Sheets that contain germanium and their computed ionisation energy and electron affinity

For 13 sheets that contain germanium, the following table gives the ionisation energy and electron affinity. These values come from calculations with HSE06@PBE, carried out in GPAW. Before these calculations, the crystal structures had been relaxed with a different method, namely PBE+D3(BJ).

```json
[
  {"crystal": "CdGeI4", "form": "single layer", "ionisation energy (eV)": 6.30, "electron affinity (eV)": 3.621},
  {"crystal": "ZnGeBr6", "form": "2 layers", "ionisation energy (eV)": 7.74, "electron affinity (eV)": 5.317},
  {"crystal": "GeS2", "form": "4 layers", "ionisation energy (eV)": 6.34, "electron affinity (eV)": 4.126},
  {"crystal": "SiGe2P3", "form": "2 layers", "ionisation energy (eV)": 5.25, "electron affinity (eV)": 3.840},
  {"crystal": "GeSnSe2S2", "form": "single layer", "ionisation energy (eV)": 6.35, "electron affinity (eV)": 5.373},
  {"crystal": "SiGeP2", "form": "single layer", "ionisation energy (eV)": 6.04, "electron affinity (eV)": 3.649},
  {"crystal": "GeSnS4", "form": "single layer", "ionisation energy (eV)": 7.06, "electron affinity (eV)": 5.325},
  {"crystal": "GeP", "form": "2 layers", "ionisation energy (eV)": 5.11, "electron affinity (eV)": 3.895},
  {"crystal": "Ge2CO2", "form": "2 layers", "ionisation energy (eV)": 8.47, "electron affinity (eV)": 5.562},
  {"crystal": "GeAsSe", "form": "single layer", "ionisation energy (eV)": 6.19, "electron affinity (eV)": 3.445},
  {"crystal": "Hg2GeO4", "form": "2 layers", "ionisation energy (eV)": 7.97, "electron affinity (eV)": 4.272},
  {"crystal": "GeSn2Se6", "form": "2 layers", "ionisation energy (eV)": 6.22, "electron affinity (eV)": 5.315},
  {"crystal": "SiGe5P6", "form": "2 layers", "ionisation energy (eV)": 5.21, "electron affinity (eV)": 3.869}
]
```

- A general trend links the two properties, in that a larger electron affinity usually comes with a higher ionisation energy.
- A counterexample is provided by GeP, whose electron affinity of 3.895 eV is larger than the 3.621 eV of CdGeI4, while its ionisation energy (5.11 eV) is nevertheless lower than the 6.30 eV of CdGeI4.
- Another case runs against the tendency too. The electron affinity of GeSnSe2S2 is larger than that of Hg2GeO4, 5.373 eV as against 4.272 eV, but GeSnSe2S2 shows a lower ionisation energy, 6.35 eV as opposed to 7.97 eV.
- The electron affinity ranges from 3.445 eV for GeAsSe up to 5.562 eV for Ge2CO2, so these two crystals mark the smallest and the largest electron affinity in the table.